This table holds calculated densities of states near the Fermi level for 14 crystals of four elements. The method is BLYP, the program Quantum ESPRESSO 7.5. All structures had first been relaxed, using r2SCAN. The formula alone fixes the mean atomic mass, so it is not a result of the calculations.

\begin{tabular}{lrr}
\hline
crystal & DOS within 0.2 eV of the Fermi level (states/eV per atom) & mean atomic mass (u) \\
\hline
Y3Sc3FeSb2 (Amm2) & 1.103 & 77.88 \\
Ta2W3C2N3 (Amm2) & 0.192 & 97.95 \\
Al4Co2RhRu (I4/mmm) & 0.282 & 53.72 \\
Ga4Sb2PN (R3m) & 0.147 & 70.92 \\
TiNi3Ru3Mo (P4mm) & 0.785 & 77.89 \\
CoNi2PtSi4 (Pm) & 0.276 & 60.47 \\
BaAl2SnO6 (P4/mmm) & 0.242 & 40.60 \\
NiPdPt2Si4 (Pm) & 0.294 & 83.45 \\
Ti2Ta2Cu5Ag (P4mm) & 0.804 & 88.32 \\
CaHgBiF (P4/nmm) & 0.204 & 117.16 \\
LiScAuSn (F-43m) & 0.572 & 91.89 \\
LiInAuSn (F-43m) & 0.471 & 109.36 \\
PdPt2RuSi4 (Pm) & 0.262 & 88.75 \\
TiCo3Ru3Mo (P4mm) & 1.154 & 77.98 \\
\hline
\end{tabular}

Across this table, mean atomic mass and density of states near the Fermi level are not clearly related.